Films with (0001) faces: surface energy and mean nearest-neighbour distance

The surface energy and mean nearest-neighbour distance given here for 11 films with (0001) faces came from EAM calculations run in LAMMPS.

```
crystal,crystal structure,film,surface energy (J/m²),mean nearest-neighbour distance (Å)
Pb(0001),hcp,8.7 Å,0.3,3.440
Ag(0001),hcp,16.4 Å,0.9,2.860
Pd2Pt(0001),P-3m1,6.7 Å,1.2,2.735
AgAu2(0001),CdI2 type,21.1 Å,1.1,2.844
ReW3(0001),R-3m,4.5 Å,3.1,2.631
Co(0001),P6_3/mmc,18.2 Å,2.3,2.486
Al3Ni2(0001),P-3m1,9.8 Å,1.4,2.433
CuAu2(0001),P-3m1,13.2 Å,1.0,2.682
NiPt2(0001),CdI2 type,12.9 Å,2.5,2.545
Ru(0001),hcp,10.6 Å,3.0,2.658
Al(0001),hcp,11.7 Å,0.8,2.818
```

ReW3(0001) came out with the highest surface energy (3.1 J/m²), while Pb(0001) had the lowest (0.3 J/m²). In most pairs of crystals, the one with the higher surface energy had the smaller mean nearest-neighbour distance. Not every pair followed it. ReW3(0001) had a higher surface energy than Al3Ni2(0001) (3.1 J/m² against 1.4 J/m²), but a mean nearest-neighbour distance of 2.631 Å, which was larger than the 2.433 Å of Al3Ni2(0001).